Listed are 17 crystals that contain tin and their mean nearest-neighbour distance and Poisson's ratio. The calculations used GFN1-xTB and were carried out in tblite.

```
crystal	structure	mean nearest-neighbour distance (Å)	Poisson's ratio
Si7SnC8	F-43m	1.936	0.2358
Si3SnC4	P-43m	1.945	0.2476
Si7Sn	I-42m	2.427	0.2969
Si5Sn	P3m1	2.431	0.2968
Si3Sn	R3m	2.437	0.3075
Si7GeSn2	R3m	2.438	0.3210
Si6Ge5Sn	P31m	2.455	0.2969
Si2Sn	I4_1/amd	2.461	0.3201
Si3Ge5Sn2	Imm2	2.470	0.3084
Si4Ge5Sn	I-4	2.471	0.2944
Si2Ge3Sn	P3m1	2.479	0.3082
Si6SnPb	R3m	2.483	0.3704
Ge11Sn	P3m1	2.511	0.3273
Si3Ge4Sn3	R3m	2.517	0.3334
Si5Sn3	P-4m2	2.529	0.3274
Si2GeSn3	I-4m2	2.581	0.3520
Si4Ge3Sn	Pm-3m	2.661	0.3296
```

At one end of the Poisson's ratio column stands Si6SnPb with 0.3704. At the other end stands Si7SnC8 with 0.2358. As a rule here, the Poisson's ratio is higher in crystals whose mean nearest-neighbour distance is larger. Si4Ge5Sn and Si3Sn go against this. Although Si4Ge5Sn has the larger mean nearest-neighbour distance of the two (2.471 Å and 2.437 Å), its Poisson's ratio of 0.2944 is lower than the 0.3075 of Si3Sn. Si2Ge3Sn and Si7GeSn2 form a further exception. For Si2Ge3Sn the mean nearest-neighbour distance is 2.479 Å and for Si7GeSn2 it is 2.438 Å, so Si2Ge3Sn has the larger mean nearest-neighbour distance. Even so, the Poisson's ratio of Si2Ge3Sn, 0.3082, is lower than that of Si7GeSn2, 0.3210. Si2Ge3Sn and Si6SnPb have nearly the same mean nearest-neighbour distance, 2.479 Å and 2.483 Å, but clearly different Poisson's ratios: 0.3082 and 0.3704.